Below are the lattice parameter a and formation energy of 10 crystals of space group Pmmm that contain silicon. These were computed, not measured. We used PBEsol as run in Quantum ESPRESSO.

| crystal | a (Å) | formation energy (eV/atom) |
|---|---|---|
| ZrHfSiGe | 3.789 | −0.593 |
| Co3NiSi8 | 3.760 | −0.559 |
| ZrTi2TaSi4 | 3.642 | −0.527 |
| ZrTi2NbSi4 | 3.629 | −0.549 |
| Co3Pd3Si2 | 3.624 | −0.268 |
| HfTi2NbSi4 | 3.622 | −0.532 |
| Ti3TaSi2Ge2 | 3.611 | −0.472 |
| ZrTi2VSi4 | 3.582 | −0.528 |
| Ti2VWSi4 | 3.417 | −0.405 |
| SiGeO4 | 2.779 | −2.241 |

In these crystals, the lattice parameter a did not follow the formation energy in any clear way. Of all the crystals, ZrHfSiGe reached the largest lattice parameter a: 3.789 Å. SiGeO4 had the smallest lattice parameter a: 2.779 Å. Consider ZrTi2VSi4 3.582 Å, ZrTi2NbSi4 3.629 Å, ZrTi2TaSi4 3.642 Å. Only one element changed, moving down a group. The lattice parameter a increased every time.